Below are mean nearest-neighbour distance, formation energy and density of 13 crystals that contain hafnium. None of the values is measured. They were computed in SevenNet with SevenNet-l3i5.

```
crystal              mean nearest-neighbour distance (Å)  formation energy (eV/atom)  density (g/cm³)
MgSc6HfO12 (C2)                                     2.00                     -3.2816            3.873
Ba2HfTiO6 (P4/mmm)                                  2.20                     -3.2228            7.063
Hf3SnO8 (P3m1)                                      1.94                     -2.8014            3.572
Hf5AlSiC3 (R3m)                                     2.40                     -0.8395           10.485
HfTi2Pb3O9 (Cmmm)                                   2.11                     -2.3702            8.717
HfN (zinc blende)                                   2.13                     -1.5190           10.807
HfTiC2 (Pmmn)                                       2.21                     -0.9123            9.081
Sc3Hf2N3O4 (Immm)                                   2.05                     -2.1964            6.283
HfGeO4 (P-4m2)                                      1.95                     -2.3383            8.045
HfMo2N3 (P-3m1)                                     2.21                     -0.7195           10.454
HfSn2Pb3O9 (P4/mmm)                                 2.23                     -1.7562            9.248
HfTi3VN5 (R3m)                                      2.13                     -1.5966            7.473
HfGeTe4 (Cmc2_1)                                    2.77                     -0.4798            6.629
```

The largest mean nearest-neighbour distance belongs to HfGeTe4, at 2.77 Å. The smallest belongs to Hf3SnO8, at 1.94 Å. Sorting by formation energy roughly sorts by mean nearest-neighbour distance too. The crystals with a higher formation energy mostly show a larger mean nearest-neighbour distance. The trend fails for Sc3Hf2N3O4 and Ba2HfTiO6. By formation energy, Sc3Hf2N3O4 is ahead: -2.1964 eV/atom against -3.2228 eV/atom. By mean nearest-neighbour distance, the result is smaller for Sc3Hf2N3O4: 2.05 Å against 2.20 Å.